Effective electron mass and band gap of crystals that contain nitrogen

The table below lists effective electron mass and band gap for 9 crystals that contain nitrogen, calculated with rSCAN in GPAW. Crystal structures were relaxed beforehand with PBEsol.

| crystal | electron mass (mₑ) | band gap (eV) |
|---|---|---|
| AlGa2BN4 (P-42m) | 0.298 | 3.52 |
| ScAlN2 (R3m) | 1.897 | 3.46 |
| ScAlGa2N4 (P-42m) | 0.278 | 3.12 |
| ScGaN2 (R3m) | 0.233 | 2.68 |
| YAlN2 (C2) | 0.672 | 2.35 |
| Si5CN8 (F-43m) | 0.411 | 2.27 |
| ScInN2 (R3m) | 0.222 | 1.65 |
| YGaN2 (P3m1) | 0.161 | 1.32 |
| InAlN2 (R3m) | 0.164 | 1.24 |

The largest band gap in the table belongs to AlGa2BN4 at 3.52 eV, the smallest to InAlN2 at 1.24 eV. In most pairs of crystals, the one with the larger band gap also has the larger effective electron mass. An exception: AlGa2BN4 has a band gap of 3.52 eV against 2.35 eV for YAlN2, so the larger value, but an effective electron mass of 0.298 mₑ against 0.672 mₑ, which is smaller. ScAlGa2N4 and Si5CN8 also break the tendency. ScAlGa2N4 has the larger band gap of the two, 3.12 eV against 2.27 eV, but its effective electron mass of 0.278 mₑ is smaller than the 0.411 mₑ of Si5CN8. Averaged over the 5 crystals that contain aluminium, band gap is 2.74 eV. Over the other crystals it is 1.98 eV.